# Comparison of palladium vacancies in crystals that contain palladium by maximum shift of a host atom and outward shift of the neighbours

Below are the maximum shift of a host atom and outward shift of the neighbours of 14 palladium vacancies in crystals that contain palladium, obtained from SevenNet-l3i5 calculations in SevenNet.

| crystal | crystal structure | defect | max. shift of a host atom (Å) | mean outward shift of neighbours (Å) |
|---|---|---|---|---|
| CaPd2 | cubic Laves | Pd vacancy, cell of 23 atoms | 0.04 | -0.039 |
| AuPd | R-3m | Pd vacancy, +1% biaxial strain in the (0001) plane, cell of 31 atoms | 0.05 | -0.030 |
| NiPd | WC type | Pd vacancy, cell of 35 atoms | 0.06 | -0.051 |
| Y3Pd4 | R-3 | Pd vacancy (site 1 of 3), cell of 27 atoms | 0.06 | -0.027 |
| PdPt | P4/mmm | Pd vacancy, cell of 31 atoms | 0.08 | -0.030 |
| FeNi4Pd2Pt | P4mm | Pd vacancy, cell of 31 atoms | 0.11 | -0.055 |
| PdSi | Pnma | Pd vacancy, cell of 31 atoms | 0.12 | -0.073 |
| LaGa6Pd | P4/mmm | Pd vacancy, cell of 31 atoms | 0.12 | -0.123 |
| PdTe | NiAs type | Pd vacancy, cell of 31 atoms | 0.14 | -0.022 |
| Fe2PdPt | I4/mmm | Pd vacancy, cell of 31 atoms | 0.16 | -0.132 |
| K2PdC2 | P-3m1 | Pd vacancy, cell of 29 atoms | 0.17 | 0.026 |
| AgPd2Sn2 | P3m1 | Pd vacancy (next to 3 Ag, 3 Pd and 5 Sn), cell of 29 atoms | 0.19 | -0.096 |
| PdRuSi4 | R-3m | Pd vacancy, cell of 23 atoms | 0.27 | -0.128 |
| KPd2O3 | R-3m | Pd vacancy (6-fold site), cell of 23 atoms | 0.49 | 0.173 |

Knowing the outward shift of the neighbours of a crystal in this set says little about its maximum shift of a host atom. The smallest maximum shift of a host atom, 0.04 Å, belongs to the Pd vacancy in CaPd2, and the largest, 0.49 Å, to the Pd vacancy in KPd2O3.